Maximum shift of a host atom, outward shift of the neighbours and defect formation energy of germanium vacancies

For 12 germanium vacancies, the table gives the maximum shift of a host atom, outward shift of the neighbours and defect formation energy. These values come from calculations with SevenNet-l3i5, carried out in SevenNet.

| crystal | crystal structure | defect | max. shift of a host atom (Å) | mean outward shift of neighbours (Å) | defect formation energy (eV) |
|---|---|---|---|---|---|
| SiGe5N8 | Pm | Ge vacancy (site 4 of 5), cell of 27 atoms | 0.126 | 0.04 | 9.1 |
| MoSiGe | Pmn2_1 | Ge vacancy (10-fold site), cell of 23 atoms | 0.131 | -0.01 | 1.9 |
| Si3Ge3N8 | R3 | Ge vacancy, cell of 27 atoms | 0.143 | 0.03 | 7.9 |
| WSiGe | I4mm | Ge vacancy, cell of 26 atoms | 0.145 | -0.04 | 0.8 |
| Ti2SiGe | P2/m | Ge vacancy, cell of 23 atoms | 0.250 | -0.02 | 1.2 |
| TiGeO4 | F-43m | Ge vacancy, cell of 23 atoms | 0.279 | -0.28 | 12.3 |
| SiGe3 | P-6m2 | Ge vacancy (site 3 of 3), cell of 31 atoms | 0.421 | -0.37 | 1.4 |
| GaAuGeTe4 | I-4 | Ge vacancy, cell of 34 atoms | 0.534 | -0.51 | 1.3 |
| Si4Ge5Sn | Cm | Ge vacancy (site 3 of 5), cell of 29 atoms | 1.905 | -0.48 | 1.5 |
| Ge7Sn | Amm2 | Ge vacancy (site 2 of 5), cell of 31 atoms | 1.935 | -0.49 | 1.3 |
| Si3Ge2Sn | Imm2 | Ge vacancy (next to 2 Ge and 2 Si), cell of 29 atoms | 2.118 | -0.59 | 1.1 |
| SiGe | Imm2 | Ge vacancy (site 2 of 5), cell of 29 atoms | 2.195 | -0.63 | 2.0 |

The outward shift of the neighbours spans from -0.63 Å for the Ge vacancy in SiGe up to 0.04 Å for the Ge vacancy in SiGe5N8. On the whole, crystals with a larger outward shift of the neighbours have a smaller maximum shift of a host atom, though there are exceptions. The tendency does not always hold. For the Ge vacancy in Si3Ge3N8 the outward shift of the neighbours is 0.03 Å, for the Ge vacancy in MoSiGe it is -0.01 Å. The maximum shift of a host atom of the Ge vacancy in Si3Ge3N8 is 0.143 Å, which is larger than the 0.131 Å of the Ge vacancy in MoSiGe. The mean outward shift of the neighbours is -0.52 Å for the 3 crystals that contain tin and -0.20 Å for all the others.

All defects here are neutral. Their energies are given for atoms exchanged with the pure elements.